Band gaps across crystals that contain iodine

I ran r2SCAN+rVV10 calculations in the unnamed code on 6 crystals that contain iodine, and the table below collects their band gaps. The crystal structures were relaxed beforehand with PBE+D3(BJ). The mean atomic mass is not a calculated result. It follows directly from the formula.

| crystal | band gap (eV) | mean atomic mass (u) |
|---|---|---|
| CaCdI4 (P2/m) | 2.71 | 110.0 |
| Ni2CuI6 (C2/m) | 0.00 | 104.7 |
| Ti2AlPd3I2 (I-4m2) | 0.00 | 87.0 |
| MnPbI4 (R-3m) | 2.12 | 128.3 |
| TiCrI6 (R3) | 0.00 | 107.7 |
| Bi2I5Br (Cm) | 2.51 | 141.5 |

On the whole, the mean atomic mass follows the band gap: a larger band gap mostly comes with a higher mean atomic mass. CaCdI4 and MnPbI4 do not fit the tendency. With 2.71 eV against 2.12 eV, CaCdI4 has the larger band gap, while its mean atomic mass of 110.0 u is lower than the 128.3 u of MnPbI4.